## Crystals that contain tellurium, with minimum direct gaps

Listed: minimum direct gaps of 14 crystals that contain tellurium, computed with HSEsol in VASP 6.6.1. Structures were relaxed beforehand with PBE, not with the method used here. No calculation was needed for the mean atomic mass, which follows directly from the formula.

```
crystal       structure  mean atomic mass (u)  minimum direct gap (eV)
CdHgTeSe           P3m1                129.89                      0.2
HgCdTe2          P6_3mc                142.05                      0.4
InCuTe2           P-4m2                108.39                      0.6
SnPbTeS             R3m                121.39                      0.6
ZnCdHgTe3          P3m1                126.86                      0.6
MgHgTe2          P6_3mc                120.02                      0.8
RbCuTe           P4/nmm                 92.20                      1.5
RuTe2              Pnnm                118.76                      1.7
BeCdTeSe           P3m1                 82.00                      2.0
RbKLa2Te4          C2/m                114.10                      2.4
MgTe          NiAs type                 75.95                      2.4
Mg4Te3Se           P3m1                 69.87                      2.7
Mg6Te2SeS3         P31m                 48.02                      2.7
MgTe        zinc blende                 75.95                      3.0
```

A tendency is seen: as the minimum direct gap rises, the mean atomic mass mostly falls. Compare MgHgTe2 (minimum direct gap 0.8 eV, mean atomic mass 120.02 u) with InCuTe2 (minimum direct gap 0.6 eV, mean atomic mass 108.39 u). MgHgTe2 has the larger minimum direct gap, yet the higher mean atomic mass. The mean minimum direct gap is 0.5 eV for the 4 crystals that contain mercury and 2.0 eV for all others. Of all entries, MgTe (zinc blende) has the largest minimum direct gap (3.0 eV) and CdHgTeSe the smallest (0.2 eV).